**Calculated band gap and electron affinity of films that contain tellurium**

This table contains 14 films that contain tellurium and their band gap and electron affinity, each calculated with r2SCAN in VASP. Prior to these calculations, the structures were relaxed with PBEsol.

| crystal | crystal structure | film | band gap (eV) | electron affinity (eV) |
|---|---|---|---|---|
| PbTe(110) | rock salt | 11.4 Å | 0.459 | 4.2 |
| Mg3TeSeS(100) | Imm2 | 6.4 Å | 2.683 | 3.0 |
| BaTe(110) | rock salt | 19.7 Å | 1.543 | 2.5 |
| YbTe(001) | – | 12 Å, Yb at the surface | 1.752 | 3.2 |
| LiBiTeSe(100) | Pmn2_1 | 8.9 Å | 0.974 | 4.2 |
| Te8Se(100) | C2 | 14.8 Å | 0.657 | 4.2 |
| TeO2(001) | P4_32_12 | 9.3 Å | 2.713 | 2.7 |
| GeTe(11-20) | R3m | 8.3 Å | 0.683 | 4.0 |
| CdHg2Te3(010) | Imm2 | 13.8 Å | 0.895 | 4.3 |
| Ge3TeSeS(010) | Cm | 7.9 Å | 0.919 | 4.0 |
| CdTe(110) | zinc blende | 9.2 Å | 1.927 | 3.6 |
| Pb5TeSe4(100) | C2/m | 12.6 Å | 0.865 | 3.8 |
| HfTeO(11-20) | P3m1 | 8.8 Å | 1.379 | 4.4 |
| Sb4Te3Se3(010) | C2/m | 4.1 Å | 1.607 | 3.6 |

The band gap ranges from 0.459 eV for PbTe(110) to 2.713 eV for TeO2(001). As a rule, though with exceptions, the crystals with a larger electron affinity have a smaller band gap. The tendency does not hold for HfTeO(11-20) and GeTe(11-20). The electron affinity of HfTeO(11-20) is larger, 4.4 eV against 4.0 eV, but its band gap, 1.379 eV, is larger than that of GeTe(11-20), 0.683 eV.